# Films with (010) faces that contain antimony: calculated surface energy and mean nearest-neighbour distance

For 17 films with (010) faces that contain antimony, the table gives the surface energy and mean nearest-neighbour distance as we calculate them with PET-OMat-S, using UPET.

<table>
<tr><th>crystal</th><th>crystal structure</th><th>film</th><th>surface energy (J/m²)</th><th>mean nearest-neighbour distance (Å)</th></tr>
<tr><td>BiSb3Te4Se2(010)</td><td>Cm</td><td>6.3 Å</td><td>0.27</td><td>2.7793</td></tr>
<tr><td>GaAlSb2(010)</td><td>Cm</td><td>11.2 Å</td><td>0.26</td><td>2.8255</td></tr>
<tr><td>NiSb2(010)</td><td>Pnnm</td><td>12.5 Å</td><td>0.72</td><td>2.5246</td></tr>
<tr><td>In2Sb2Te5Se(010)</td><td>Cm</td><td>8.5 Å</td><td>0.09</td><td>2.7712</td></tr>
<tr><td>Al6SbAs4P(010)</td><td>Cm</td><td>18.4 Å</td><td>0.70</td><td>2.4521</td></tr>
<tr><td>GaIn2Sb2As(010)</td><td>Imm2</td><td>20.2 Å</td><td>0.36</td><td>2.6655</td></tr>
<tr><td>CoSbS(010)</td><td>Pmn2_1</td><td>9.6 Å</td><td>1.19</td><td>2.3072</td></tr>
<tr><td>AlIn2SbAs2(010)</td><td>Imm2</td><td>6.4 Å</td><td>0.50</td><td>2.6412</td></tr>
<tr><td>AlGa2Sb3(010)</td><td>Imm2</td><td>13.0 Å</td><td>0.44</td><td>2.6803</td></tr>
<tr><td>BiSbTe2Se(010)</td><td>Cm</td><td>8.5 Å</td><td>0.22</td><td>2.7729</td></tr>
<tr><td>Al2GaInSb4(010)</td><td>Cm</td><td>4.4 Å</td><td>0.39</td><td>2.6696</td></tr>
<tr><td>InSbTe3(010)</td><td>Cc</td><td>16.3 Å</td><td>0.10</td><td>2.8386</td></tr>
<tr><td>Sb2Te2Se(010)</td><td>Pm</td><td>10.5 Å</td><td>0.34</td><td>2.8008</td></tr>
<tr><td>PdBiSb(010)</td><td>P-1</td><td>10.9 Å</td><td>0.28</td><td>2.7691</td></tr>
<tr><td>BiSb(010)</td><td>P2_1/m</td><td>11.2 Å</td><td>0.53</td><td>2.9229</td></tr>
<tr><td>AlIn2SbP2(010)</td><td>Imm2</td><td>4.2 Å</td><td>0.44</td><td>2.4868</td></tr>
<tr><td>MgSb2(010)</td><td>P2_1/m</td><td>8.1 Å</td><td>0.24</td><td>2.8625</td></tr>
</table>

Crystals with a higher surface energy mostly have a smaller mean nearest-neighbour distance. The tendency does not hold for BiSb(010) and In2Sb2Te5Se(010). Although BiSb(010) has the higher surface energy of the two, 0.53 J/m² against 0.09 J/m², its mean nearest-neighbour distance of 2.9229 Å is larger than the 2.7712 Å of In2Sb2Te5Se(010).